Computed values of gap between filled and empty levels and defect formation energy for zinc interstitials

The table below lists the gap between filled and empty levels and defect formation energy of 7 zinc interstitials, all calculated with PBEsol in GPAW.

| crystal | crystal structure | defect | gap between filled and empty levels (eV) | defect formation energy (eV) |
|---|---|---|---|---|
| MgZnGe2O6 | R3 | Zn interstitial, cell of 41 atoms | 0.97 | 4.49 |
| CdZnS2 | P3m1 | Zn interstitial, cell of 37 atoms | 0.80 | 2.21 |
| Mg2Zn2CdO5 | R3m | Zn interstitial, cell of 31 atoms | 0.00 | 1.62 |
| MgZn4CdO6 | Pmm2 | Zn interstitial, cell of 25 atoms | 0.16 | 2.37 |
| SrZn2P2 | P-3m1 | Zn interstitial, cell of 31 atoms | 0.00 | 2.06 |
| ZnS | wurtzite | Zn interstitial, cell of 37 atoms | 0.72 | 4.69 |
| ZnSe | I-4m2 | Zn interstitial, +1.2% biaxial strain in the (001) plane, cell of 33 atoms | 0.05 | 3.98 |

A larger gap between filled and empty levels and a higher defect formation energy tend to go together in these crystals, even if not every crystal fits the pattern. Look at the Zn interstitial in CdZnS2 and the Zn interstitial in ZnSe to see that the rule is not strict: the Zn interstitial in CdZnS2 has a larger gap between filled and empty levels (0.80 eV against 0.05 eV), but a lower defect formation energy (2.21 eV against 3.98 eV). The defects are taken as neutral. Their energies are given for atoms exchanged with the pure elements.